Using vdW-DF in SIESTA, I worked out the electron affinity and minimum direct gap for 7 films with (11-20) faces, and these calculated values make up the table below. All structures had first been relaxed with PBE, and these relaxed structures were then used for the calculations.

| crystal | crystal structure | film | electron affinity (eV) | minimum direct gap (eV) |
|---|---|---|---|---|
| PbSbAsO6(11-20) | P312 | 7.8 Å | 4.78 | 2.433 |
| SiC(11-20) | P-6m2 | 6.2 Å | 4.35 | 0.939 |
| Al2PN(11-20) | R3m | 5.2 Å | 4.29 | 0.937 |
| LiTaO3(11-20) | R3c | 7.8 Å | 4.05 | 3.015 |
| Ga2In3As4P(11-20) | R3m | 8.4 Å | 4.00 | 1.046 |
| Ga2SbP(11-20) | R3m | 4.1 Å | 3.59 | 1.756 |
| AlBN2(11-20) | P3m1 | 4.3 Å | 3.14 | 1.987 |

I could not find a clear connection between the minimum direct gap and the electron affinity in these results. Looking at the electron affinity, the two ends of the range are PbSbAsO6(11-20) at 4.78 eV and AlBN2(11-20) at 3.14 eV.